Outward shift of the neighbours, defect formation energy and maximum shift of a host atom in point defects in crystals that contain germanium

This table covers 8 point defects in crystals that contain germanium. It gives their outward shift of the neighbours, defect formation energy and maximum shift of a host atom, calculated with MACE-MPA-0. The program was MACE 0.3.16.

```json
[
  {"crystal": "SiGeO4", "crystal structure": "I-4", "defect": "O vacancy, cell of 29 atoms", "mean outward shift of neighbours (Å)": -0.30, "defect formation energy (eV)": 4.4, "max. shift of a host atom (Å)": 0.69},
  {"crystal": "SiGe2SnO8", "crystal structure": "C2/m", "defect": "O vacancy (next to 2 Ge and 1 Sn), cell of 35 atoms", "mean outward shift of neighbours (Å)": -0.15, "defect formation energy (eV)": 4.4, "max. shift of a host atom (Å)": 0.63},
  {"crystal": "Si3Ge3Sn2", "crystal structure": "P3m1", "defect": "Si-on-Ge antisite (next to 4 Sn), cell of 32 atoms", "mean outward shift of neighbours (Å)": -0.04, "defect formation energy (eV)": 0.2, "max. shift of a host atom (Å)": 0.08},
  {"crystal": "GeSn2Te2Se", "crystal structure": "P3m1", "defect": "Sn vacancy (next to 6 Te), cell of 23 atoms", "mean outward shift of neighbours (Å)": -0.02, "defect formation energy (eV)": 0.6, "max. shift of a host atom (Å)": 0.38},
  {"crystal": "GeSnC2", "crystal structure": "–", "defect": "Ge vacancy, sheet, cell of 31 atoms", "mean outward shift of neighbours (Å)": -0.01, "defect formation energy (eV)": 5.6, "max. shift of a host atom (Å)": 0.18},
  {"crystal": "SiGe2Sn", "crystal structure": "P3m1", "defect": "Ge-on-Si antisite (next to 1 Ge and 3 Sn), cell of 32 atoms", "mean outward shift of neighbours (Å)": 0.04, "defect formation energy (eV)": -0.2, "max. shift of a host atom (Å)": 0.08},
  {"crystal": "Si5GeSn2", "crystal structure": "R3m", "defect": "Sn-on-Ge antisite, cell of 32 atoms", "mean outward shift of neighbours (Å)": 0.12, "defect formation energy (eV)": 0.2, "max. shift of a host atom (Å)": 0.15},
  {"crystal": "Ge5Sn", "crystal structure": "P3m1", "defect": "Sn-on-Ge antisite (site 2 of 5), cell of 24 atoms", "mean outward shift of neighbours (Å)": 0.12, "defect formation energy (eV)": 0.0, "max. shift of a host atom (Å)": 0.15}
]
```

There is a positive tendency. Where the maximum shift of a host atom is larger, the defect formation energy is mostly higher too. Not every pair fits. For the O vacancy in SiGeO4 the maximum shift of a host atom is 0.69 Å and the defect formation energy is 4.4 eV. For the Ge vacancy in GeSnC2 they are 0.18 Å and 5.6 eV. The defect formation energy of the O vacancy in SiGeO4 is lower, although its maximum shift of a host atom is larger. We treat neutral defects only. The reference for exchanged atoms is the pure elements.